**Crystals that contain yttrium: Debye temperature, elastic constant C33, maximum zone-centre phonon frequency without LO shift and elastic constant C13**

Here we consider 19 crystals that contain yttrium and report their Debye temperature, elastic constant C33, maximum zone-centre phonon frequency without LO shift and elastic constant C13, which were calculated at the MACE-MPA-0+D3(BJ) level with MACE.

| crystal | elastic Debye temperature (K) | C33 (GPa) | max. phonon at Γ, no LO shift (cm⁻¹) | C13 (GPa) |
|---|---|---|---|---|
| Y4As2Se3 (P-6m2) | 191.67 | 92 | 229 | 26.3 |
| YAlS3 (R32) | 382.82 | 132 | 364 | 64.7 |
| YBiS2O (P4/nmm) | 283.08 | 96 | 513 | 40.3 |
| YSc2In2N5 (R-3m) | 583.78 | 268 | 551 | 94.7 |
| YAlN2 (P-4m2) | 343.40 | 123 | 585 | 129.7 |
| LuYO3 (R32) | 422.91 | 194 | 588 | 93.0 |
| Y2AlInN4 (R3m) | 543.75 | 364 | 589 | 101.6 |
| Y2AlIn2N5 (R-3m) | 512.66 | 344 | 597 | 87.4 |
| Ba2YBiO6 (P4/mmm) | 404.23 | 227 | 655 | 49.7 |
| YScAlN3 (P3m1) | 727.45 | 408 | 668 | 88.8 |
| YAlO3 (R-3) | 574.05 | 301 | 676 | 101.2 |
| YAlO3 (R32) | 600.91 | 238 | 692 | 122.2 |
| LaYSc2O6 (P-3m1) | 493.36 | 211 | 692 | 109.5 |
| Y2GaInO6 (P-6m2) | 469.13 | 232 | 700 | 131.1 |
| YAlGa2O6 (R3) | 567.88 | 233 | 704 | 94.4 |
| YSc2Al2N5 (R3m) | 798.48 | 423 | 709 | 95.6 |
| YAl3O6 (R3) | 738.14 | 305 | 759 | 98.2 |
| YScAl2O6 (P-3m1) | 679.73 | 273 | 806 | 142.9 |
| KYSi2O6 (I-42m) | 889.60 | 329 | 877 | 163.1 |

On the whole, the elastic constant C13 is higher where the maximum zone-centre phonon frequency without LO shift is higher, although the trend is not strict. Not every pair follows this pattern. Although YAlGa2O6 has a higher maximum zone-centre phonon frequency without LO shift than YAlN2, 704 cm⁻¹ versus 585 cm⁻¹, its elastic constant C13 of 94.4 GPa is lower than that of YAlN2, which is 129.7 GPa.